Calculations with MACE-MPA-0 in MACE give the distance to the site's neighbours and change in volume per atom of the 14 point defects in crystals that contain rhenium collected in the table.

| crystal | crystal structure | defect | mean distance to neighbours (Å) | change in volume (%) |
|---|---|---|---|---|
| Re2MoO9 | Cmmm | Br-doped, cell of 24 atoms | 2.2720 | 6.1 |
| TaRe2 | I4/mmm | Nb-doped, cell of 27 atoms | 2.7650 | 0.8 |
| Ti2ReB2 | P4/mbm | Pb-doped, cell of 30 atoms | 2.7165 | 2.5 |
| ReO3 | P6_322 | 8.33% Nb, +1.5% biaxial strain in the (0001) plane | 2.0009 | 0.4 |
| Re | hcp | W-doped, cell of 36 atoms | 2.8010 | 0.2 |
| ReMoTe2S2 | Imm2 | I-doped, cell of 24 atoms | 2.6965 | 2.0 |
| Re4As6S3 | R3m | V-doped, cell of 26 atoms | 2.5708 | -0.4 |
| Re2C | P6_3/mmc | Mn-doped, cell of 24 atoms | 2.0994 | -1.4 |
| Ru3Re | P6_3/mmc | Mo-doped, cell of 24 atoms | 2.7279 | 0.4 |
| NbReSi | P-62m | 16.7% Hf | 2.8308 | 1.0 |
| ReW2O9 | Cmmm | N-doped, cell of 24 atoms | 1.9223 | 1.1 |
| Li2IrReO6 | R-3 | 25% Zn | 1.9293 | 1.8 |
| BaReO3 | cubic perovskite | F-doped, cell of 40 atoms | 2.1857 | 0.9 |
| Re2PbO6 | R-3m | In-doped, cell of 27 atoms | 2.1546 | 0.6 |

No crystal in the table exceeds NbReSi with 16.7% Hf in distance to the site's neighbours, which reaches 2.8308 Å there, and none falls below N-doped ReW2O9, at 1.9223 Å. The distance to the site's neighbours and the change in volume per atom of these crystals do not appear to be related in any clear way. Among the crystals listed, 6 contain oxygen. Their distance to the site's neighbours averages 2.0775 Å, compared with 2.6510 Å for the others.